## Phosphorus-doped crystals that contain sulfur compared by maximum gap near the Fermi level and substitution energy

The table lists maximum gap near the Fermi level and substitution energy for 11 phosphorus-doped crystals that contain sulfur, calculated with r2SCAN in VASP.

| crystal | crystal structure | defect | max. gap near the Fermi level (eV) | substitution energy (eV) |
|---|---|---|---|---|
| CdHgTeS | P-4m2 | P-doped, cell of 32 atoms | 0.2 | 1.51 |
| ZrSeS | Imma | P-doped, cell of 24 atoms | 0.2 | 2.37 |
| HfTiSe2S2 | – | P-doped, sheet, cell of 36 atoms | 0.3 | 2.65 |
| Cd5Te2SeS2 | R3m | P-doped, cell of 30 atoms | 0.6 | 1.93 |
| Zn2HgS3 | P3m1 | P-doped, cell of 36 atoms | 0.6 | 1.59 |
| Zn3Hg2S5 | R3m | P-doped, cell of 30 atoms | 0.8 | 2.41 |
| Zn5HgSeS5 | P3m1 | P-doped, cell of 48 atoms | 1.4 | 2.46 |
| Zn6TeSe3S2 | Pm | P-doped, cell of 24 atoms | 1.6 | 1.84 |
| BeCd3S4 | P-43m | P-doped, cell of 32 atoms | 1.8 | 2.70 |
| SrS | rock salt | P-doped, cell of 54 atoms | 2.2 | 3.80 |
| ZnS | wurtzite | P-doped, cell of 36 atoms | 2.6 | 2.72 |

In this table, a larger maximum gap near the Fermi level usually comes with a higher substitution energy. The tendency fails for P-doped Zn6TeSe3S2 compared with P-doped HfTiSe2S2. Its maximum gap near the Fermi level is larger (1.6 eV against 0.3 eV), but its substitution energy is lower (1.84 eV against 2.65 eV).